The table covers 12 crystals of the CsCl type. Its columns give the density of states near the Fermi level and Fermi velocity, computed with PBE+SOC in Elk. Structural relaxation was done first, with PBEsol, not with the method used for the values here. Mean atomic mass comes from the chemical formula alone. No calculation was needed for it.

```
crystal  DOS within 0.2 eV of the Fermi level (states/eV per atom)  mean atomic mass (u)  mean Fermi velocity (×10⁵ m/s)
SrTl                                                          0.56                 146.0                             7.2
HfRu                                                          0.23                 139.8                             7.2
ZrRu                                                          0.31                  96.1                             7.0
YCu                                                           0.58                  76.2                             5.8
SrHg                                                          0.60                 144.1                             5.7
SrCd                                                          0.69                 100.0                             5.7
AlRu                                                          0.77                  64.0                             5.6
SrMg                                                          0.88                  56.0                             4.6
ScAg                                                          0.84                  76.4                             4.4
MnZn                                                          0.49                  60.2                             3.1
YMg                                                           1.25                  56.6                             3.0
YZn                                                           1.15                  77.1                             2.9
```

Compare the Fermi velocity with the density of states near the Fermi level. In most cases the crystal whose Fermi velocity is higher has the lower density of states near the Fermi level. SrCd is an exception. Its Fermi velocity is higher than that of MnZn (5.7 ×10⁵ m/s against 3.1 ×10⁵ m/s). Yet its density of states near the Fermi level is higher: 0.69 states/eV per atom against 0.49 states/eV per atom.